For 15 films with (110) faces that contain iridium, the table gives the mean nearest-neighbour distance and work function as calculated with PBEsol in VASP.

```
crystal          crystal structure                     film  mean nearest-neighbour distance (Å)  work function (eV)
IrRu(110)                   P4/mmm                   11.4 Å                               2.6096                 5.4
PtIr4(110)                    I4/m                    4.3 Å                               2.5881                 5.3
Al3Ga2Ir5(110)                   –  11 Å, Ga at the surface                               2.5425                 5.1
AlCu2Ir(110)                     –   8 Å, Ir at the surface                               2.5095                 5.1
NiPt2IrSi4(110)                  –   9 Å, Ir at the surface                               2.3522                 5.1
Al3Ir5W2(110)                    –   11 Å, W at the surface                               2.5782                 5.0
NiIrRu2(110)                     –   8 Å, Ni at the surface                               2.5079                 4.9
NiIrSi2(110)                  Pmm2                    6.7 Å                               2.3253                 4.9
Al2CuIr(110)                P4/mmm                   10.5 Å                               2.5266                 4.9
Al2FeIr(110)               Heusler                    6.2 Å                               2.5125                 4.8
AlGaCuIr(110)                    –   8 Å, Ga at the surface                               2.5362                 4.8
IrRu2Ge(110)                     –   8 Å, Ge at the surface                               2.6549                 4.6
TaAlCuIr(110)                    –   8 Å, Ta at the surface                               2.5581                 4.4
CaHfZnIr(110)                F-43m                    7.0 Å                               2.7280                 3.6
Li2GaIr(110)                 F-43m                    4.2 Å                               2.5006                 3.5
```

Of all crystals listed, CaHfZnIr(110) shows the largest mean nearest-neighbour distance, at 2.7280 Å, while NiIrSi2(110) shows the smallest, at 2.3253 Å. No consistent trend links the mean nearest-neighbour distance to the work function among the crystals listed. Close agreement in mean nearest-neighbour distance, 2.5125 Å for Al2FeIr(110) and 2.5006 Å for Li2GaIr(110), comes with a clear difference in work function, 4.8 eV and 3.5 eV.